For 8 crystals of space group R-3m, the table gives the density and effective hole mass. These values come from calculations with PBEsol, carried out in the unnamed plane-wave code.

| crystal | density (g/cm³) | hole mass (mₑ) |
|---|---|---|
| Pb8Te4SeS3 | 8.196 | 0.105 |
| Cs2Ge2O3 | 4.692 | 0.241 |
| Mg2TeSe | 4.615 | 0.298 |
| Cu3AgO2 | 6.652 | 0.469 |
| Sc2AlIn2N5 | 6.208 | 0.638 |
| Sn2SeS3 | 4.763 | 0.662 |
| Zr2Hf2TiO10 | 7.930 | 0.864 |
| Zr2Hf2GeO10 | 8.185 | 1.301 |

In this set, the effective hole mass does not follow the density in any recognisable way. Of all the crystals listed, Pb8Te4SeS3 has the highest density (8.196 g/cm³) and Mg2TeSe the lowest (4.615 g/cm³).